## Maximum gap near the Fermi level and maximum atomic spin moment of indium-doped crystals

Listed below are maximum gap near the Fermi level and maximum atomic spin moment of 9 indium-doped crystals. All values were calculated with HSE06 using VASP. Structures come from an earlier relaxation with r2SCAN.

```
crystal    crystal structure                             defect  max. gap near the Fermi level (eV)  max. spin moment of an atom (μB)
Mg2SiGeO6                 R3         In-doped, cell of 40 atoms                               5.387                             0.097
Ge2SiN4                I-42d         In-doped, cell of 28 atoms                               3.127                             0.190
Mg2SiO4                P-3m1         In-doped, cell of 42 atoms                               5.021                             0.268
Si5SnN8                   Pm         In-doped, cell of 28 atoms                               2.869                             0.494
Si3Ge3N8                  R3         In-doped, cell of 28 atoms                               2.914                             0.500
GeO2                    Pbcn         In-doped, cell of 24 atoms                               2.977                             0.271
CdBr2                      –  In-doped, sheet, cell of 36 atoms                               2.414                             0.414
MgMoO4                  P2/c         In-doped, cell of 24 atoms                               2.584                             0.717
ZrGeO4                I4_1/a         In-doped, cell of 24 atoms                               5.080                             0.226
```

Maximum gap near the Fermi level ranges from 2.414 eV for In-doped CdBr2 to 5.387 eV for In-doped Mg2SiGeO6. Where the maximum gap near the Fermi level is larger, the maximum atomic spin moment is mostly smaller. In-doped Si3Ge3N8 and In-doped CdBr2 go against this tendency. The maximum gap near the Fermi level of In-doped Si3Ge3N8 is 2.914 eV and that of In-doped CdBr2 is 2.414 eV, but the maximum atomic spin moment of In-doped Si3Ge3N8, 0.500 μB, is larger than that of In-doped CdBr2, 0.414 μB. For the 5 crystals that contain oxygen, the maximum gap near the Fermi level averages 4.210 eV. The remaining crystals average 2.831 eV.